The table lists mean nearest-neighbour distance, shear modulus and bulk modulus for 11 crystals that contain titanium, calculated with SevenNet-l3i5 in SevenNet.

```
crystal        structure  mean nearest-neighbour distance (Å)  shear modulus (GPa)  bulk modulus (GPa)
Ti2VSi6             Fmmm                                2.570                38.30              138.62
Ti2Ni       antifluorite                                2.524                12.26               85.51
Ti5In2CoN2        I4/mmm                                2.226                48.97              139.77
Ti6TaWC8            P2/m                                2.173               160.99              258.81
ZrTi2C              Cmmm                                2.147                28.33               92.37
TiMoC               P3m1                                2.103                82.66              204.27
TiO2            fluorite                                2.095                64.26              255.16
NaLiTi4O8          F-43m                                2.029                45.48              126.68
MgTiSnO5          Cmc2_1                                1.964                59.62              141.78
Ti2N2O            I4/mmm                                1.903                30.27              180.02
TiO2              P6_222                                1.824                 8.38               67.99
```

Crystals with a higher bulk modulus mostly have a higher shear modulus as well. The trend breaks for Ti2N2O and Ti5In2CoN2. Although the bulk modulus of Ti2N2O is higher, at 180.02 GPa against 139.77 GPa, its shear modulus of 30.27 GPa is lower than the 48.97 GPa of Ti5In2CoN2. Ti6TaWC8 and TiO2 (fluorite) have nearly the same bulk modulus, 258.81 GPa and 255.16 GPa, but clearly different shear moduli, 160.99 GPa and 64.26 GPa. Ti6TaWC8 has the highest bulk modulus in the table, 258.81 GPa, and TiO2 (P6_222) the lowest, 67.99 GPa.